# Band gap and effective electron mass across a set of sheets that contain tellurium

The table below collects the band gap and effective electron mass of 7 sheets that contain tellurium, all of them calculated with LDA in SIESTA 5.4.2. Before these calculations were made, the structures had been relaxed with a different method, r2SCAN+D3(BJ).

\begin{tabular}{lrrr}
\hline
crystal & form & band gap (eV) & electron mass (mₑ) \\
\hline
CrGeTe3 & 2 layers & 0.4 & 0.70 \\
GaIn3Te4 & 3 layers & 0.6 & 0.12 \\
InTe & 2 layers & 0.9 & 0.12 \\
Ga3In3Te2Se4 & single layer & 1.3 & 0.15 \\
MoTeSe & single layer & 1.3 & 0.59 \\
In2TeSe & single layer & 1.4 & 0.16 \\
GaTeCl & single layer & 2.4 & 0.30 \\
\hline
\end{tabular}

Averaged over the 4 crystals that contain indium, the effective electron mass comes to 0.14 mₑ, compared with 0.53 mₑ for the remainder. In this table the effective electron mass does not follow the band gap in any evident manner.